Bulk modulus and volume per atom of crystals of space group P3m1 that contain selenium

Below are 11 crystals of space group P3m1 that contain selenium with their bulk modulus and volume per atom. The values come from calculations with r2SCAN, run in the unnamed plane-wave code.

```
crystal       bulk modulus (GPa)  volume per atom (Å³)
Zn4Hg2Te3Se3               50.80                 27.78
Cd2HgSe2S                  53.68                 27.88
ZnHgTeSe                   47.41                 28.91
Hg6Se5S                    50.81                 28.98
CdHg2Se3                   50.54                 29.32
Hg3TeSeS                   47.41                 30.23
ZnCd3Te2Se2                45.89                 30.39
Cd4TeSe3                   47.87                 30.40
Hg4TeSe3                   46.53                 31.05
Mg3Te2Se                   40.40                 31.16
CdHgTeSe                   44.23                 32.20
```

Crystals with a higher bulk modulus mostly have a smaller volume per atom. Compare CdHg2Se3 and ZnHgTeSe. CdHg2Se3 has a higher bulk modulus, 50.54 GPa against 47.41 GPa. Yet its volume per atom is larger, 29.32 Å³ against 28.91 Å³. The bulk modulus is highest for Cd2HgSe2S (53.68 GPa) and lowest for Mg3Te2Se (40.40 GPa).